### Mean nearest-neighbour distance and surface energy computed for films that contain nitrogen

The table lists the mean nearest-neighbour distance and surface energy of 10 films that contain nitrogen, as calculated with SevenNet-0 in SevenNet.

```
crystal         crystal structure    film  mean nearest-neighbour distance (Å)  surface energy (J/m²)
ScInN2(010)                  Pmmn   9.1 Å                                 2.24                    0.6
GdN(001)                rock salt   4.9 Å                                 2.33                    0.7
ZrN(001)                rock salt   9.2 Å                                 2.20                    1.0
MoN(11-20)                WC type   5.7 Å                                 2.06                    1.2
TaW2N3(10-10)               P-62c  13.0 Å                                 2.13                    1.3
TaN(10-10)              NiAs type   7.5 Å                                 2.17                    1.4
Hf3N2(11-20)                  R3m   8.0 Å                                 2.15                    1.5
HfTi2CN2(010)                Imm2   6.5 Å                                 2.11                    1.6
Zr2HfN3(10-10)              P-3m1   5.5 Å                                 2.10                    2.0
Sc2GaN3(10-10)              P-3m1   8.1 Å                                 2.06                    2.3
```

A tendency is seen for the surface energy to be lower in crystals whose mean nearest-neighbour distance is larger. Hf3N2(11-20) does not follow this tendency. Compared with MoN(11-20), it has the larger mean nearest-neighbour distance (2.15 Å against 2.06 Å), but the higher surface energy (1.5 J/m² against 1.2 J/m²). A surface energy of 2.3 J/m² is calculated for Sc2GaN3(10-10), the highest value in the table. The lowest, 0.6 J/m², belongs to ScInN2(010). The mean surface energy is 1.7 J/m² for the 3 crystals that contain hafnium and 1.2 J/m² for all others in the table.